**Calculated maximum zone-centre phonon frequency without LO shift and linear thermal expansion coefficient at 300 K for crystals of the CsCl type**

Each row of the table is one of 10 crystals of the CsCl type, and the columns give the maximum zone-centre phonon frequency without LO shift and linear thermal expansion coefficient at 300 K. These numbers were not measured but calculated, with PBEsol in Quantum ESPRESSO 7.5.

| crystal | max. phonon at Γ, no LO shift (cm⁻¹) | linear thermal expansion at 300 K (×10⁻⁶/K) |
|---|---|---|
| LiHg | 274.73 | 36.3 |
| MgTl | 149.44 | 28.5 |
| MgHg | 165.09 | 25.2 |
| MgPd | 250.85 | 14.6 |
| YMg | 228.83 | 14.3 |
| LaTl | 75.42 | 13.5 |
| YHg | 101.64 | 13.1 |
| YAg | 124.76 | 12.9 |
| GaIr | 179.89 | 9.6 |
| TiRe | 278.70 | 6.2 |

In this table, the linear thermal expansion coefficient at 300 K and the maximum zone-centre phonon frequency without LO shift do not seem to be related in any clear way. If we pick out the 3 crystals that contain mercury, their mean linear thermal expansion coefficient at 300 K comes to 24.9 ×10⁻⁶/K. The others have a mean linear thermal expansion coefficient at 300 K of 14.2 ×10⁻⁶/K. Of all the crystals in the table, LiHg has the largest linear thermal expansion coefficient at 300 K, at 36.3 ×10⁻⁶/K, and TiRe has the smallest linear thermal expansion coefficient at 300 K, at 6.2 ×10⁻⁶/K.